For 19 crystals that contain lead, the density and mean nearest-neighbour distance were calculated with TPSS using VASP, and the results are given below. The column for mean atomic mass is derived from the formula alone.

<table>
<tr><th>crystal</th><th>structure</th><th>mean atomic mass (u)</th><th>density (g/cm³)</th><th>mean nearest-neighbour distance (Å)</th></tr>
<tr><td>HfTiPb2O6</td><td>Fm-3m</td><td>73.68</td><td>9.3</td><td>2.152</td></tr>
<tr><td>MgPb3</td><td>Cu3Au type</td><td>161.48</td><td>9.3</td><td>3.438</td></tr>
<tr><td>SnPbO3</td><td>P4mm</td><td>74.78</td><td>9.0</td><td>2.144</td></tr>
<tr><td>NbPbO3</td><td>cubic perovskite</td><td>69.62</td><td>8.6</td><td>2.203</td></tr>
<tr><td>PbTiO3</td><td>cubic perovskite</td><td>60.61</td><td>8.2</td><td>2.133</td></tr>
<tr><td>MgHgPb3Te5</td><td>R3m</td><td>148.45</td><td>7.7</td><td>3.132</td></tr>
<tr><td>ScNbPb2O6</td><td>Amm2</td><td>64.83</td><td>7.7</td><td>2.056</td></tr>
<tr><td>ZrIn2PbO6</td><td>R32</td><td>62.41</td><td>7.6</td><td>2.101</td></tr>
<tr><td>Pb2Se3S</td><td>Fmm2</td><td>113.90</td><td>7.2</td><td>2.601</td></tr>
<tr><td>Ba2ZrPbO6</td><td>Fm-3m</td><td>66.91</td><td>7.2</td><td>2.280</td></tr>
<tr><td>PbSO3</td><td>P2_1/m</td><td>57.45</td><td>6.5</td><td>1.754</td></tr>
<tr><td>PbS2</td><td>I4/mcm</td><td>90.44</td><td>6.4</td><td>2.422</td></tr>
<tr><td>Sc2ZrPbO6</td><td>R32</td><td>48.43</td><td>6.2</td><td>2.066</td></tr>
<tr><td>SiGe2Pb</td><td>P-4m2</td><td>95.14</td><td>5.9</td><td>2.539</td></tr>
<tr><td>CsPbF3</td><td>R3c</td><td>79.42</td><td>5.8</td><td>2.544</td></tr>
<tr><td>ZnPb3Te4</td><td>P-43m</td><td>149.67</td><td>5.7</td><td>2.878</td></tr>
<tr><td>Zn3PbTe4</td><td>P-43m</td><td>114.22</td><td>5.7</td><td>2.750</td></tr>
<tr><td>TiPbS3</td><td>cubic perovskite</td><td>70.25</td><td>5.4</td><td>2.571</td></tr>
<tr><td>BaPbPBr</td><td>Pmm2</td><td>113.85</td><td>4.1</td><td>2.931</td></tr>
</table>

Of all entries, MgPb3 has the largest mean nearest-neighbour distance, 3.438 Å, and PbSO3 the smallest, 1.754 Å. As a tendency, the mean atomic mass grows with the mean nearest-neighbour distance across these crystals. The tendency does not hold for Ba2ZrPbO6 and SnPbO3. With 2.280 Å against 2.144 Å, Ba2ZrPbO6 leads in mean nearest-neighbour distance, while its mean atomic mass of 66.91 u is lower than the 74.78 u of SnPbO3.